The density of states near the Fermi level and defect formation energy of point defects in crystals that contain niobium

The table collects calculated density of states near the Fermi level and defect formation energy for 7 point defects in crystals that contain niobium. The method was PBEsol, and the program Quantum ESPRESSO.

| crystal | crystal structure | defect | DOS within 0.4 eV of the Fermi level (states/eV per atom) | defect formation energy (eV) |
|---|---|---|---|---|
| TiNbCN | P4/mmm | Nb vacancy, cell of 31 atoms | 0.37 | 4.9 |
| TaNbN | P3m1 | N vacancy, cell of 26 atoms | 0.49 | 3.1 |
| NbP | WC type | Nb interstitial, cell of 37 atoms | 0.36 | 7.3 |
| Nb2W2C3 | I4/mmm | O interstitial, cell of 36 atoms | 0.44 | -2.5 |
| Nb3CN2 | Immm | C-on-N antisite, cell of 30 atoms | 0.40 | 1.1 |
| Nb | bcc | Nb interstitial, cell of 33 atoms | 1.08 | 5.2 |
| NbC | I4/mmm | O interstitial, −0.8% biaxial strain in the (001) plane, cell of 33 atoms | 0.33 | 2.1 |

The density of states near the Fermi level and the defect formation energy of these crystals do not appear to be related in any clear way. Averaged over the 4 crystals that contain carbon, the defect formation energy is 1.4 eV. Over the remaining crystals it is 5.2 eV. The highest defect formation energy in the table belongs to the Nb interstitial in NbP, at 7.3 eV, and the lowest to the O interstitial in Nb2W2C3, at -2.5 eV.